## Bulk modulus and elastic constant C11 across a set of crystals of space group P-3m1

For 8 crystals of space group P-3m1, the table gives the bulk modulus and elastic constant C11 obtained from PET-OMat-S calculations in UPET.

| crystal | bulk modulus (GPa) | C11 (GPa) |
|---|---|---|
| Cs4AgRhC4 | 28 | 28.3 |
| BaEuSi4 | 55 | 102.1 |
| Mg4ZnCdO6 | 144 | 261.3 |
| InFe2Rh3 | 166 | 275.3 |
| Ni3Pd | 188 | 291.2 |
| Zr3Al2W3C4 | 180 | 306.7 |
| Hf3Al2W3C4 | 197 | 337.1 |
| Ti3Al2W3C4 | 200 | 358.8 |

The bulk modulus and the elastic constant C11 tend to rise together: crystals with a higher bulk modulus mostly show a higher elastic constant C11. Compare Ni3Pd and Zr3Al2W3C4. Although the bulk modulus of Ni3Pd is higher (188 GPa against 180 GPa), its elastic constant C11 (291.2 GPa) is lower than the 306.7 GPa of Zr3Al2W3C4.